For this table I ran GPAW 26.7.0 with PBEsol+D3 on 8 crystals that contain phosphorus and took their minimum direct gaps from the output. All structures had been relaxed with HSE06 first, and I used them as they were. Keep in mind that the mean atomic mass is not a computed result. It is fixed by the composition. I should add that these calculations say nothing about whether every one of these crystals can be made. Some are known only on paper.

```
crystal        structure  mean atomic mass (u)  minimum direct gap (eV)
Al4GaAsP4             Cm                    38                    1.741
InB4Sb4P             I-4                    68                    1.183
Mg2PN3            Cmc2_1                    20                    4.364
Al4InSb4P            I-4                    74                    1.295
Al3InP4             Amm2                    40                    1.386
Al3Ga3Sb2As3P         Cm                    66                    1.009
Al3GaP4             Amm2                    34                    1.470
MgPbP2             I-42d                    73                    0.419
```

- Of all the crystals here, Mg2PN3 has the largest minimum direct gap, 4.364 eV, and MgPbP2 the smallest minimum direct gap, 0.419 eV.
- I see a general trend: a higher mean atomic mass usually comes with a smaller minimum direct gap.
- An exception I noticed is Al4InSb4P: its mean atomic mass of 74 u is above the 66 u of Al3Ga3Sb2As3P, but its minimum direct gap, 1.295 eV, is larger than the 1.009 eV I get for Al3Ga3Sb2As3P.